Films with (001) faces: mean nearest-neighbour distance and work function

The table lists the mean nearest-neighbour distance and work function of 16 films with (001) faces, which we calculate with LDA in GPAW.

```
crystal       crystal structure                     film  mean nearest-neighbour distance (Å)  work function (eV)
Al3Ru2(001)                   –   7 Å, Al at the surface                                2.520                 3.6
Nb(001)                     bcc                   19.6 Å                                2.767                 3.9
HfGe2(001)                    –   9 Å, Hf at the surface                                2.611                 4.5
AuSn2(001)               I4/mmm                   19.4 Å                                2.949                 4.6
MnSe(001)             rock salt                    5.1 Å                                2.487                 4.6
Si(001)                I4_1/amd                    7.9 Å                                2.424                 4.6
VReW(001)                     –   13 Å, V at the surface                                2.529                 4.7
SiC(001)              rock salt                    4.1 Å                                1.995                 4.9
TiVSi4(001)                P2/c                    5.8 Å                                2.420                 4.9
RuGe(001)                 P2_13                    7.2 Å                                2.442                 4.9
ReWMo(001)                    –  13 Å, Mo at the surface                                2.627                 5.0
PtIrMo2(001)                  –  10 Å, Ir at the surface                                2.641                 5.4
PtMo(001)                     –  10 Å, Pt at the surface                                2.670                 5.4
SeS(001)                 P4/mmm                    8.2 Å                                2.624                 5.4
RhRu2(001)                 C2/c                   10.6 Å                                2.573                 5.5
Pt(001)                     fcc                   11.7 Å                                2.723                 6.0
```

The table places AuSn2(001) at the top in mean nearest-neighbour distance, with 2.949 Å, and SiC(001) at the bottom, with 1.995 Å. Across the table, the work function gives no clear guide to the mean nearest-neighbour distance.